**A survey of crystals of space group P-3m1 by calculated volume per atom, formation energy, density and elastic constant C13**

For 6 crystals of space group P-3m1, the volume per atom, formation energy, density and elastic constant C13 listed here were calculated with revPBE, using SIESTA 5.4.2.

```
crystal    volume per atom (Å³)  formation energy (eV/atom)  density (g/cm³)  C13 (GPa)
RuMoN2                    10.14                       0.067            9.211      246.3
YIn2N3                    13.96                      -0.417            7.146       70.1
AlMoN2                     9.46                      -0.715            6.626      122.4
TiMoN2                    10.04                      -1.034            7.105      160.7
YSc2N3                    12.79                      -1.881            4.780       73.8
ScAlAg2O4                 13.10                      -1.978            5.572       61.5
```

At the top of the range in elastic constant C13 stands RuMoN2 with 246.3 GPa, while ScAlAg2O4, with 61.5 GPa, sits at the bottom. A higher elastic constant C13 is, for the most part, accompanied by a smaller volume per atom. One exception is RuMoN2: its elastic constant C13 is higher than that of AlMoN2 (246.3 GPa against 122.4 GPa), yet its volume per atom, 10.14 Å³, is larger than that of AlMoN2, 9.46 Å³. For the 3 crystals that contain molybdenum, the elastic constant C13 averages 176.5 GPa, whereas the other crystals average 68.5 GPa.